Below are 6 crystals of four elements. For each, the table gives volume per atom, effective hole mass, effective electron mass and minimum direct gap, calculated with rVV10 in the unnamed plane-wave code.

```
crystal     structure  volume per atom (Å³)  hole mass (mₑ)  electron mass (mₑ)  minimum direct gap (eV)
ScPbPI2         P-6m2                  39.0           0.659                0.87                     0.79
ScPbPCl2        P-6m2                  34.2           1.311                0.41                     0.86
Ge4SnTe4Se        R3m                  29.3           0.271                0.24                     0.74
InGeSb3S7        P3m1                  24.0           0.786                0.23                     0.55
SeC2S2N2         Pnma                  19.1           2.270                0.75                     2.03
Ba2GeSnF8        P4mm                  16.7           3.178                0.67                     3.48
```

Crystals with a larger effective hole mass mostly have a smaller volume per atom. The trend is not strict. Take ScPbPI2 and Ge4SnTe4Se. ScPbPI2 has the larger effective hole mass, 0.659 mₑ against 0.271 mₑ. But its volume per atom is larger, 39.0 Å³ against 29.3 Å³.

Keep in mind one limit. These calculations cannot tell whether every crystal here can be made. Some of them exist only on paper.